The table below covers 14 crystals of space group P4mm. The densities of states near the Fermi level in it were calculated with PBEsol, using GPAW 26.7.0. One thing to keep in mind: the structures were relaxed beforehand with a different method, PBE. The mean atomic mass isn't something we calculated. It follows directly from the formula.

| crystal | DOS within 0.2 eV of the Fermi level (states/eV per atom) | mean atomic mass (u) |
|---|---|---|
| SrZrCu4Si4 | 0.29 | 55 |
| PtIr3Si4 | 0.55 | 111 |
| CoNiSiGe | 0.59 | 55 |
| TiCoAuMo | 1.02 | 100 |
| NaSr2CBr | 0.32 | 58 |
| TaFeNiPt | 0.96 | 123 |
| Zr2As3Se | 0.22 | 81 |
| FeNiPtW | 0.83 | 123 |
| Ni3PtSi4 | 0.30 | 60 |
| BaSrAl7Ge | 0.35 | 49 |
| SrZrGa4Pd4 | 0.59 | 88 |
| ZrHf2MoN4 | 0.47 | 75 |
| Mn2Al2GaGe | 0.30 | 51 |
| TiTaCuRu | 0.59 | 98 |

Among these crystals, TiCoAuMo has the highest density of states near the Fermi level, 1.02 states/eV per atom, while Zr2As3Se has the lowest, 0.22 states/eV per atom. There's a tendency here. Where the density of states near the Fermi level is higher, the mean atomic mass is usually higher as well. Against the trend, BaSrAl7Ge has a higher density of states near the Fermi level than Zr2As3Se, 0.35 states/eV per atom against 0.22 states/eV per atom, and a mean atomic mass that is lower, 49 u against 81 u.

These calculations do not settle whether the crystals can be made. Some of them have only ever existed on paper.